# Calculated volume per atom and longitudinal speed of sound of crystals that contain indium

In the following table I have gathered the volume per atom and longitudinal speed of sound of 16 crystals that contain indium, which were obtained from PBEsol calculations carried out in VASP.

```
crystal      structure  volume per atom (Å³)  longitudinal speed of sound (km/s)
GaInSb2            R3m                 31.61                                 3.7
AlIn3SbAs3         R3m                 28.32                                 4.0
InCd2AgSe4       I-42m                 27.77                                 3.6
La3InO           Pm-3m                 25.15                                 4.2
Al2GaIn2As5        R3m                 24.93                                 4.7
Ga2InAs3          Imm2                 24.41                                 4.5
GaInCu2Se4         I-4                 22.81                                 4.2
Y3InO            Pm-3m                 21.01                                 5.1
Sc6InSnC2        Fm-3m                 18.15                                 6.8
In4PN3           P-43m                 17.69                                 5.1
Cr2In           I4/mmm                 14.10                                 5.9
Ga3InN4          P-43m                 12.32                                 6.7
ScIn3N4          Pm-3m                 12.27                                 6.6
Al3InN4             Cm                 11.63                                 8.3
Al3In2BN6           P1                 10.88                                 8.1
Al2GaInO6           R3                  9.81                                 7.8
```

At 31.61 Å³, the volume per atom of GaInSb2 is the largest in the table, whereas Al2GaInO6 has the smallest volume per atom, with 9.81 Å³. There is a tendency in the table for a larger volume per atom to go together with a lower longitudinal speed of sound, even if not every crystal fits it. Al2GaIn2As5 does not follow this trend, however: its volume per atom is larger than that of GaInCu2Se4 (24.93 Å³ against 22.81 Å³), yet its longitudinal speed of sound, 4.7 km/s, is higher than the 4.2 km/s of GaInCu2Se4. This is not the only exception, as the values for Sc6InSnC2 and Cr2In show too: at 18.15 Å³, the volume per atom of Sc6InSnC2 is larger than the 14.10 Å³ of Cr2In, but the longitudinal speed of sound of Sc6InSnC2, 6.8 km/s, is higher than the 5.9 km/s of Cr2In. This type of calculation does not reveal whether each of these crystals can be made, and some of them have only been proposed on paper.